# Table of degree of spin polarisation near the Fermi level and maximum atomic spin moment for crystals of space group F-43m

Using FLEUR MaX-R8.1, the degree of spin polarisation near the Fermi level and maximum atomic spin moment of 9 crystals of space group F-43m were calculated with PBE. The results are tabulated below. The geometries used here were obtained from an earlier relaxation with PBEsol.

| crystal | degree of spin polarisation (%) | max. spin moment of an atom (μB) |
|---|---|---|
| CaZrFe4 | 15.9 | 1.700 |
| ErAg4Re | 83.3 | 2.495 |
| CoNiCuSn | 27.9 | 0.506 |
| TiPt4Mo | 18.7 | 0.882 |
| GdScFe4 | 4.7 | 6.758 |
| MnInFeCo | 25.2 | 2.551 |
| Co2AgSn | 71.2 | 1.551 |
| TiCo4W | 10.8 | 0.298 |
| CaTaFe4 | 17.5 | 1.772 |

Of the listed crystals, ErAg4Re has the highest degree of spin polarisation near the Fermi level, at 83.3 %, and GdScFe4 the lowest, at 4.7 %. The maximum atomic spin moment and the degree of spin polarisation near the Fermi level do not appear to be related in any clear way here. The 4 crystals that contain iron have a mean degree of spin polarisation near the Fermi level of 15.8 %, against 42.4 % for the remaining crystals.